For 11 crystals with the cubic Laves structure, we calculated the volume per atom and density with PBE in VASP, and the results are listed in the table. One column is not a result of the calculations at all: the mean atomic mass is given by the formula.

| crystal | volume per atom (Å³) | density (g/cm³) | mean atomic mass (u) |
|---|---|---|---|
| Cs2Cu | 70.3 | 2.6 | 110 |
| K2Sm | 48.5 | 2.6 | 76 |
| RbV2 | 27.5 | 3.8 | 62 |
| CsIr2 | 21.6 | 13.3 | 172 |
| Si2I | 21.4 | 4.7 | 61 |
| TiHg2 | 21.3 | 11.7 | 150 |
| CdRe2 | 17.4 | 15.4 | 162 |
| InRu2 | 16.7 | 10.5 | 106 |
| Os2W | 15.6 | 20.1 | 188 |
| RuOs2 | 15.3 | 17.4 | 161 |
| CoC2 | 7.9 | 5.8 | 28 |

In most cases, going to a crystal with a higher density brings a smaller volume per atom. A counterexample is CdRe2, which has a higher density than CoC2 (15.4 g/cm³ against 5.8 g/cm³) and still a volume per atom that is larger (17.4 Å³ against 7.9 Å³). Why is CdRe2 denser than CoC2 when its volume per atom is larger? Its atoms are heavier on average (162 u against 28 u). With density given by mean atomic mass over volume per atom, this difference in mass decides the comparison. The volume per atom runs from 7.9 Å³ for CoC2 up to 70.3 Å³ for Cs2Cu. As a rule, volumes from PBE are slightly larger than measured, so the densities are slightly underestimated.